## Crystals that contain oxygen: minimum direct gaps

For 8 crystals that contain oxygen, the minimum direct gaps were calculated with optB88-vdW using Quantum ESPRESSO 7.5, and the results are collected in the table below. The geometries used here are not relaxed with the same method as the properties. They come from an earlier relaxation with PBE. Mean atomic masses are included for reference. They are fixed by the composition and do not come from the calculations.

| crystal | structure | minimum direct gap (eV) | mean atomic mass (u) |
|---|---|---|---|
| SiGeO4 | I4_1md | 2.689 | 27.5 |
| TaAlO4 | Cmmm | 1.912 | 45.3 |
| GaInO3 | R3c | 1.511 | 46.5 |
| HfTiO4 | Pc | 2.968 | 48.4 |
| SrTi2PbO6 | P4mm | 2.156 | 48.7 |
| Hf2GeSnO8 | Cmm2 | 2.237 | 56.4 |
| WO3 | P2_1/c | 1.237 | 58.0 |
| La2O3 | Ia-3 | 3.618 | 65.2 |

In this table the minimum direct gap and the mean atomic mass vary without any obvious connection to one another.